The following table holds calculated density, longitudinal speed of sound and Young's modulus for 14 crystals that contain hafnium. SevenNet was used with SevenNet-0 for all of them.

| crystal | structure | density (g/cm³) | longitudinal speed of sound (km/s) | Young's modulus (GPa) |
|---|---|---|---|---|
| RbKHfCl6 | F-43m | 3.13 | 2.20 | 10.41 |
| HfAu7Pt | Imm2 | 17.92 | 2.93 | 34.58 |
| HfTiSe4 | Pc | 6.48 | 3.80 | 59.79 |
| HfTiCu3 | P2_1/m | 9.28 | 4.27 | 73.59 |
| ZrHf3Al12 | Amm2 | 5.72 | 4.96 | 79.01 |
| ZrHfTiSiO8 | P2 | 5.32 | 6.78 | 129.21 |
| Hf2TaVO8 | Cmm2 | 8.14 | 5.58 | 131.96 |
| HfRuPb2O6 | C2/m | 9.82 | 5.00 | 159.02 |
| Hf3Si3N8 | C2 | 7.36 | 6.02 | 184.49 |
| HfTa2V4N7 | C2/m | 9.97 | 6.04 | 189.00 |
| HfNbO4 | I4_1/amd | 8.59 | 6.08 | 198.93 |
| HfN | rock salt | 13.69 | 5.44 | 251.76 |
| HfNb2CN2 | P3m1 | 9.78 | 6.72 | 263.08 |
| ZrHf3N4 | Imm2 | 11.97 | 5.85 | 285.05 |

Crystals with a higher Young's modulus mostly have a higher longitudinal speed of sound as well. The tendency does not hold for HfN and ZrHfTiSiO8. The Young's modulus of HfN is 251.76 GPa, that of ZrHfTiSiO8 is 129.21 GPa. The longitudinal speed of sound of HfN is 5.44 km/s, that of ZrHfTiSiO8 is 6.78 km/s, so it is lower for HfN.

ZrHf3N4 and HfNbO4 are another exception. ZrHf3N4 has the higher Young's modulus, with 285.05 GPa against 198.93 GPa. Yet its longitudinal speed of sound of 5.85 km/s is lower than that of HfNbO4, which is 6.08 km/s. 5 crystals in the table contain nitrogen. Their mean Young's modulus is 234.68 GPa. The mean for the others is 97.39 GPa.